# Poisson's ratio and bulk modulus for a set of crystals of space group P-62m

The Poisson's ratio and bulk modulus of 10 crystals of space group P-62m are listed below. They were computed with UPET 0.3.1, using PET-MAD-S 1.6.

```
crystal     Poisson's ratio  bulk modulus (GPa)
TaAs                 0.3823              124.70
Ca3Ag3As2P           0.2433               64.21
Na2V3TeS6            0.2957               64.77
TaN                  0.2389              277.11
TaNb4VN6             0.1965              269.28
TaP                  0.3396              142.76
YAgGe                0.2543               83.73
LaGaPt               0.3515               82.51
ScIrAs               0.3158              155.13
CaCuAs               0.2411               64.50
```

- Of all crystals in the table, TaAs has the highest Poisson's ratio, at 0.3823. The lowest Poisson's ratio belongs to TaNb4VN6, at 0.1965.
- For these crystals, the bulk modulus and the Poisson's ratio appear unrelated.
- Compare YAgGe with LaGaPt. Their values of bulk modulus are close, at 83.73 GPa and 82.51 GPa. Their values of Poisson's ratio are not: 0.2543 and 0.3515.
- Along TaN 0.2389, TaP 0.3396, TaAs 0.3823, one element is replaced by the next one down its group. Each step raises the Poisson's ratio.